# Computed values of surface energy and mean nearest-neighbour distance for films that contain tantalum

For 12 films that contain tantalum, the surface energy and mean nearest-neighbour distance were calculated with MACE-MPA-0 using MACE. The results are collected in the following table.

```
crystal        crystal structure    film  surface energy (J/m²)  mean nearest-neighbour distance (Å)
Ta2O5(010)                  Cmmm   6.6 Å                  0.697                                1.937
TaNO(001)                 P2_1/c   7.7 Å                  1.350                                1.963
ScTaO4(100)                 Cmmm  13.4 Å                  1.485                                1.943
Ta3N5(001)                  Cmcm   5.1 Å                  1.819                                1.926
TaC(001)               rock salt   4.5 Å                  1.955                                2.133
ZrTa2C3(001)              I4/mmm  20.3 Å                  2.096                                2.204
TaW2CN2(010)                Amm2  17.6 Å                  2.237                                2.151
TaNbN2(100)                 Imm2   7.4 Å                  2.570                                2.134
Ta2C(001)                  Fd-3m   8.8 Å                  2.604                                2.145
TaNbC2(11-20)              P-6m2   9.3 Å                  2.704                                2.174
TaW(010)                    Cmmm  13.9 Å                  2.783                                2.771
TaW2(001)                   Fmmm  20.3 Å                  3.384                                2.763
```

The largest mean nearest-neighbour distance in the table belongs to TaW(010), at 2.771 Å. The smallest belongs to Ta3N5(001), at 1.926 Å. There is a general tendency for the mean nearest-neighbour distance to be larger in crystals whose surface energy is higher. Ta2C(001) and ZrTa2C3(001) run against this tendency. Ta2C(001) has the higher surface energy of the two (2.604 J/m² against 2.096 J/m²), yet its mean nearest-neighbour distance is smaller (2.145 Å against 2.204 Å). Another exception concerns Ta3N5(001) and TaNO(001). Of the two, Ta3N5(001) has the higher surface energy, 1.819 J/m² as opposed to 1.350 J/m². Its mean nearest-neighbour distance, however, is smaller than that of TaNO(001), at 1.926 Å against 1.963 Å.